The table holds calculated longitudinal speed of sound, heat capacity at 300 K and linear thermal expansion coefficient at 300 K for 14 crystals that contain magnesium. All runs used PBEsol in VASP.

| crystal | longitudinal speed of sound (km/s) | isobaric heat capacity at 300 K (J/(K·mol of atoms)) | linear thermal expansion at 300 K (×10⁻⁶/K) |
|---|---|---|---|
| Mg3Bi2 (P-3m1) | 3.21 | 24.6 | 18.62 |
| MgHgTeSe (Pmm2) | 3.22 | 23.9 | 3.13 |
| MgPdBi (half-Heusler) | 3.72 | 24.7 | 13.02 |
| BaMg2SbAs (C2/m) | 4.35 | 24.1 | 13.12 |
| MgTe (rock salt) | 4.39 | 24.7 | 18.61 |
| K4Mg4SbP3 (I4mm) | 4.66 | 23.8 | 21.06 |
| Mg2Cu2SnSb (P-4m2) | 4.71 | 24.4 | 15.68 |
| Mg2Ge (P4/nmm) | 5.30 | 24.4 | 22.38 |
| BaMg2P2 (P-3m1) | 5.66 | 23.1 | 11.70 |
| MgGeS3 (R-3) | 5.98 | 22.7 | 10.95 |
| RbKMg2F6 (Fm-3m) | 6.11 | 22.3 | 18.87 |
| MgTiS3 (R-3) | 6.47 | 22.8 | 11.55 |
| Mg2SiGeO6 (R3) | 8.78 | 17.1 | 7.03 |
| LiMgN (half-Heusler) | 9.43 | 18.4 | 13.15 |

I see a tendency for a higher longitudinal speed of sound to go with a lower heat capacity at 300 K. It is not without exceptions. MgTe and MgHgTeSe do not fit the tendency. With 4.39 km/s against 3.22 km/s, MgTe has the higher longitudinal speed of sound, while its heat capacity at 300 K of 24.7 J/(K·mol of atoms) is higher than the 23.9 J/(K·mol of atoms) of MgHgTeSe. Of all entries, LiMgN shows the highest longitudinal speed of sound, 9.43 km/s. At the other end is Mg3Bi2, with 3.21 km/s. Whether each crystal here can actually be made is beyond what these calculations show. Some exist only on paper.